### How crystals that contain molybdenum compare in formation energy, density and volume per atom

Calculations with PBE+D3(BJ) in VASP 6.6.1 supply the formation energy, density and volume per atom of 12 crystals that contain molybdenum, which the following table sets side by side. The mean atomic mass does not come from the calculations. It follows directly from the chemical formula.

| crystal | mean atomic mass (u) | formation energy (eV/atom) | density (g/cm³) | volume per atom (Å³) |
|---|---|---|---|---|
| WMo3Te4Se4 (P3m1) | 108.16 | -0.408 | 8.21 | 21.876 |
| MoSe2 (P2_1/m) | 84.63 | -0.559 | 6.98 | 20.144 |
| Nb2Mo2Te3Se5 (P3m1) | 96.28 | -0.574 | 7.25 | 22.056 |
| ReMoSeS3 (Pm) | 76.22 | -0.634 | 7.19 | 17.598 |
| W2Mo2Se7S (P3m1) | 95.37 | -0.653 | 8.13 | 19.474 |
| Ti3WMo2Se12 (P-62m) | 81.50 | -0.801 | 6.65 | 20.345 |
| Nb2Mo2Se5S3 (P3m1) | 72.40 | -0.859 | 6.17 | 19.498 |
| NbMo3Se4S4 (P3m1) | 68.74 | -0.866 | 6.06 | 18.846 |
| TaReMo2S8 (P-6m2) | 67.96 | -0.880 | 6.41 | 17.615 |
| W3MoSeS7 (P3m1) | 79.24 | -0.917 | 7.45 | 17.669 |
| WMo4S10 (Cm) | 59.22 | -0.996 | 5.71 | 17.212 |
| CdMoTeO6 (P-42_1m) | 47.99 | -1.571 | 5.63 | 14.152 |

Crystals with a higher mean atomic mass mostly have a higher density as well. Compare MoSe2 with W3MoSeS7. The mean atomic mass is higher for MoSe2, 84.63 u against 79.24 u, and still the density of MoSe2 is lower: 6.98 g/cm³ against 7.45 g/cm³. Why is MoSe2 less dense than W3MoSeS7 when its atoms are heavier? Its volume per atom of 20.144 Å³ exceeds the 17.669 Å³ of W3MoSeS7, and since density is mean atomic mass divided by volume per atom, this accounts for it. Split the table in two: 9 crystals contain selenium and average a density of 7.12 g/cm³, and the remaining ones average 5.92 g/cm³.